### Table: formation energy and mean nearest-neighbour distance for crystals of space group P4/mmm

The table below lists the formation energy and mean nearest-neighbour distance of 10 crystals of space group P4/mmm, all calculated with PBE in VASP.

| crystal | formation energy (eV/atom) | mean nearest-neighbour distance (Å) |
|---|---|---|
| Cs2AlAgI6 | −0.986 | 3.084 |
| MnAl2W | −0.068 | 2.734 |
| Sr2TiTaSe6 | −1.162 | 2.709 |
| Ti2SnPbSe6 | −0.536 | 2.704 |
| NiRuSi4 | −0.347 | 2.375 |
| Cs2LaTa2O8 | −2.556 | 2.314 |
| BaRuSO2 | −1.204 | 2.313 |
| LiZr2SbO6 | −2.350 | 2.219 |
| SrPdO2 | −1.620 | 2.206 |
| Sr2MnFeO6 | −2.119 | 2.081 |

On the whole, the mean nearest-neighbour distance and the formation energy go up together: a larger mean nearest-neighbour distance tends to come with a higher formation energy. Cs2LaTa2O8 and SrPdO2 do not follow this. The mean nearest-neighbour distance of Cs2LaTa2O8 is larger (2.314 Å versus 2.206 Å), but its formation energy of −2.556 eV/atom is lower than the −1.620 eV/atom of SrPdO2. If we split the table, the 5 crystals that contain oxygen average −1.970 eV/atom in formation energy, and the remaining ones −0.620 eV/atom.